We computed formation energy, density and volume per atom with PET-MAD-S 1.6 in UPET for 18 crystals that contain tin, and the table gives the results.

| crystal | structure | formation energy (eV/atom) | density (g/cm³) | volume per atom (Å³) |
|---|---|---|---|---|
| SnPb3Te2Se2 | I4/mmm | -0.50 | 7.5 | 31.96 |
| Tl2GeSnCl6 | P4/mmm | -1.05 | 4.4 | 30.61 |
| GeSnTe2 | C2/m | -0.13 | 6.2 | 29.80 |
| Ge8Sn4Te8Se3S | P3m1 | -0.16 | 5.8 | 28.08 |
| HgSn5Se6 | C2/m | -0.37 | 6.6 | 26.65 |
| Sn3Se2S | P-3m1 | -0.42 | 5.7 | 26.50 |
| In2SnSe4 | I-4m2 | -0.50 | 6.0 | 26.46 |
| Ge3Sn | P-3m1 | 0.05 | 5.4 | 26.11 |
| NaScSn | half-Heusler | 0.13 | 4.0 | 25.65 |
| Si5Sn3 | P-43m | 0.15 | 4.1 | 25.34 |
| Zn3Sn2PbAs5P | I2_12_12_1 | -0.21 | 5.7 | 25.29 |
| Si3GeSn2 | Imm2 | 0.12 | 4.3 | 25.15 |
| MgCdAuSn | F-43m | -0.04 | 8.8 | 21.25 |
| ZnPtSn2 | P-3m1 | -0.34 | 9.8 | 21.16 |
| Cu3Au2PdSn6 | R3 | -0.12 | 9.5 | 20.36 |
| Si2SnPbC2 | P3m1 | 0.07 | 6.7 | 16.81 |
| SnC | zinc blende | 0.73 | 6.7 | 16.10 |
| SnC | P3m1 | 0.73 | 6.7 | 16.09 |

Taking the 3 crystals that contain carbon on their own gives a mean formation energy of 0.51 eV/atom, against -0.23 eV/atom for the others. If you compare crystals two at a time, the one with the higher formation energy mostly has the smaller volume per atom. Look at Ge3Sn and ZnPtSn2 to see that the rule is not strict: Ge3Sn has a higher formation energy (0.05 eV/atom against -0.34 eV/atom), but a larger volume per atom (26.11 Å³ against 21.16 Å³). Not every crystal in this list is known to be makeable, and some exist only on paper. Calculations of this kind cannot settle that.